# Calculated formation energy, lattice parameter b and lattice parameter a of crystals of space group Pna2_1 that contain nitrogen

For each of 10 crystals of space group Pna2_1 that contain nitrogen, formation energy, lattice parameter b and lattice parameter a are given. These were obtained with PBE, run in VASP.

| crystal | formation energy (eV/atom) | b (Å) | a (Å) |
|---|---|---|---|
| ScAlN2 | -1.5041 | 6.79 | 5.784 |
| BeSiN2 | -1.2259 | 5.77 | 5.000 |
| ScBN2 | -1.1321 | 6.43 | 4.997 |
| ZnSiN2 | -0.7820 | 6.31 | 5.283 |
| ScInN2 | -0.7763 | 7.11 | 6.172 |
| InAlN2 | -0.6434 | 6.70 | 5.762 |
| MgGeN2 | -0.5880 | 6.66 | 5.550 |
| ZnGeN2 | -0.1905 | 6.50 | 5.511 |
| GaInN2 | -0.1712 | 6.81 | 5.865 |
| ZnSnN2 | 0.0438 | 6.81 | 5.910 |

Where the lattice parameter b is larger, the lattice parameter a is usually larger as well. Against this trend, the lattice parameter a of ScBN2 (4.997 Å) is smaller than that of BeSiN2 (5.000 Å), even though the lattice parameter b of ScBN2 (6.43 Å) is larger than that of BeSiN2 (5.77 Å). The 3 crystals that contain indium have a mean lattice parameter a of 5.933 Å, the others a mean of 5.434 Å. The largest lattice parameter a is found for ScInN2 (6.172 Å), the smallest for ScBN2 (4.997 Å). The lattice parameter a increases at each step down the group: ZnSiN2 5.283 Å, ZnGeN2 5.511 Å, ZnSnN2 5.910 Å.